**Crystals that contain platinum: mean nearest-neighbour distance and basal-plane Drude plasma energy**

For 6 crystals that contain platinum, the mean nearest-neighbour distance and basal-plane Drude plasma energy were calculated at the PBEsol level in Quantum ESPRESSO. The results are tabulated below.

| crystal | structure | mean nearest-neighbour distance (Å) | basal-plane Drude plasma energy (eV) |
|---|---|---|---|
| LiPt | WC type | 2.6221 | 8.0 |
| PtIr3 | P-6m2 | 2.6957 | 7.6 |
| PtRh3 | P-6m2 | 2.6681 | 7.1 |
| Pt2Si | I4/mmm | 2.4607 | 6.0 |
| Al3NiPtRu | P4mm | 2.5400 | 5.9 |
| CoPtO2 | R-3m | 1.9117 | 5.7 |

The mean nearest-neighbour distance was largest for PtIr3 (2.6957 Å) and smallest for CoPtO2 (1.9117 Å). A higher basal-plane Drude plasma energy mostly went together with a larger mean nearest-neighbour distance. Against the tendency, LiPt shows a higher basal-plane Drude plasma energy than PtIr3 (8.0 eV vs. 7.6 eV), while its mean nearest-neighbour distance is smaller (2.6221 Å vs. 2.6957 Å).